Results for crystals that contain barium: bulk modulus, mean nearest-neighbour distance and shear modulus

For 13 crystals that contain barium, the table gives the bulk modulus, mean nearest-neighbour distance and shear modulus. These are calculated values, obtained with PBE in GPAW. The column with the mean atomic mass needs no calculation, since it follows from the formula.

```
crystal                    bulk modulus (GPa)  mean nearest-neighbour distance (Å)  shear modulus (GPa)  mean atomic mass (u)
Ba6SiGeI4 (Fdd2)                           18                               3.3913                   10                 119.4
BaLiBi (P-62m)                             26                               3.3380                   16                 117.8
BaCd2Sb2 (P-3m1)                           35                               3.0468                   17                 121.1
Ba2AgAuBi2 (P-6m2)                         37                               3.1629                   22                 166.2
Ba2SeS (P4/mmm)                            39                               3.2809                   23                  96.4
BaAuBi (P6_3/mmc)                          39                               3.1560                   21                 181.1
BaSrCd4As4 (C2/m)                          46                               2.8549                   26                  97.4
Ba2SrAl3Ge3H3 (R3)                         47                               2.1568                   36                  55.3
Ba2O3 (I4_1md)                             55                               2.1900                   23                  64.5
BaO2 (I4/mmm)                              67                               1.9072                   35                  56.4
BaRuO3 (cubic perovskite)                 150                               2.1898                   87                  57.3
BaSrHf2O6 (P4/mmm)                        160                               2.2567                   99                  67.8
BaTiO3 (cubic perovskite)                 163                               2.1816                  107                  46.6
```

The shear modulus spans from 10 GPa for Ba6SiGeI4 to 107 GPa for BaTiO3. As a rule, the bulk modulus is higher where the shear modulus is higher, with some exceptions. The trend does not hold for BaSrCd4As4 and Ba2O3. With 26 GPa against 23 GPa, BaSrCd4As4 has the higher shear modulus, and still its bulk modulus, at 46 GPa, is lower than that of Ba2O3, at 55 GPa.